Calculated effective hole mass, band gap and effective electron mass for crystals that contain arsenic

For 9 crystals that contain arsenic, the effective hole mass, band gap and effective electron mass were computed at the LDA level with SIESTA. The table gives the results. All crystals entered the calculations in structures previously relaxed with PBE.

```
crystal            hole mass (mₑ)  band gap (eV)  electron mass (mₑ)
Na2TaAsO6 (R-3)              2.11           2.07               0.452
Al2GaAs2P (Imm2)             0.20           1.41               0.214
Al2AsP (R3m)                 0.29           1.26               0.325
Al2InAs2P (Imm2)             0.18           1.23               0.085
Al5As2P3 (R3m)               0.33           1.22               0.326
ScGaAs2 (R3m)                0.27           0.65               0.075
Al4Sb2AsP (P1)               0.21           0.64               0.143
GaAlAs2 (R3m)                0.22           0.55               0.040
Al6Sb2As3P (P3m1)            0.25           0.32               0.129
```

The effective electron mass and the band gap tend to move together. Where the effective electron mass is larger, the band gap is mostly larger too. Compare Al5As2P3 and Al2GaAs2P: the effective electron mass is 0.326 mₑ for Al5As2P3 and 0.214 mₑ for Al2GaAs2P, while the band gap is 1.22 eV and 1.41 eV. Against the tendency, the band gap of Al5As2P3 is smaller. Na2TaAsO6 reaches the largest band gap in the table (2.07 eV), while Al6Sb2As3P has the smallest (0.32 eV).

LDA usually gives band gaps smaller than those measured.